## Table of gap between filled and empty levels and maximum atomic spin moment for point defects in crystals that contain cadmium

This data set lists the gap between filled and empty levels and maximum atomic spin moment of 8 point defects in crystals that contain cadmium. All values were calculated with PBE in GPAW 26.7.0. Structures were taken as relaxed with PBEsol prior to the calculations reported here.

| crystal | crystal structure | defect | gap between filled and empty levels (eV) | max. spin moment of an atom (μB) |
|---|---|---|---|---|
| Zn3CdTe4 | P3m1 | Zn vacancy (site 2 of 3), cell of 31 atoms | 0.00 | 0.000 |
| HgCdTe2 | R3m | Hg vacancy, cell of 27 atoms | 0.00 | 0.001 |
| MgCdSn2O6 | R3 | 25% Al | 0.00 | 0.080 |
| ZnCdSnO4 | Imma | Cd-on-Sn antisite, cell of 28 atoms | 0.00 | 0.183 |
| CdI2 | – | 14.3% Al, sheet | 0.27 | 0.243 |
| CdTiO3 | R-3 | 16.7% N | 0.34 | 0.251 |
| SrCdF4 | R-3m | Ag-doped, cell of 24 atoms | 0.67 | 0.557 |
| CdSnF6 | R-3 | Sn vacancy, +1.2% biaxial strain in the (0001) plane, cell of 31 atoms | 1.10 | 0.735 |

There is a broad tendency for a larger gap between filled and empty levels to go with a larger maximum atomic spin moment.